## Calculated minimum direct gap, ionisation energy and electron affinity for films with (100) faces that contain oxygen

For 10 films with (100) faces that contain oxygen we calculated minimum direct gap, ionisation energy and electron affinity with HSE06, using the unnamed plane-wave code, and collected the results in the table. All structures used here come from a prior relaxation with PBE.

| crystal | crystal structure | film | minimum direct gap (eV) | ionisation energy (eV) | electron affinity (eV) |
|---|---|---|---|---|---|
| Al2O3(100) | Pbcn | 10.6 Å | 5.60 | 7.228 | 1.637 |
| Sr2ZrTiO6(100) | I4/m | 11.4 Å | 4.53 | 7.016 | 2.522 |
| SrZrTiPbO6(100) | I-4 | 11.4 Å | 3.89 | 6.610 | 2.741 |
| Sr2HfSnO6(100) | I4/m | 8.7 Å | 3.97 | 6.960 | 3.007 |
| SrCaTi2O6(100) | I-42m | 10.9 Å | 4.10 | 7.203 | 3.105 |
| SrTiO3(100) | I4/mcm | 11.1 Å | 4.04 | 7.188 | 3.176 |
| NbAlO4(100) | C2/m | 5.8 Å | 5.37 | 8.657 | 3.473 |
| PbSbClO2(100) | Cmcm | 5.7 Å | 2.87 | 6.910 | 4.041 |
| Mg2SnO4(100) | Pbam | 5.2 Å | 3.63 | 7.725 | 4.236 |
| SnO2(100) | P4_2/nmc | 14.4 Å | 1.82 | 7.636 | 5.981 |

Al2O3(100) tops the table in minimum direct gap with 5.60 eV, while SnO2(100) comes last with 1.82 eV. The minimum direct gap and the electron affinity tend to move in opposite directions: a larger minimum direct gap usually comes with a smaller electron affinity. The tendency does not hold for NbAlO4(100) and SrZrTiPbO6(100). The minimum direct gap of NbAlO4(100) is larger, at 5.37 eV against 3.89 eV, but its electron affinity is larger: 3.473 eV against 2.741 eV.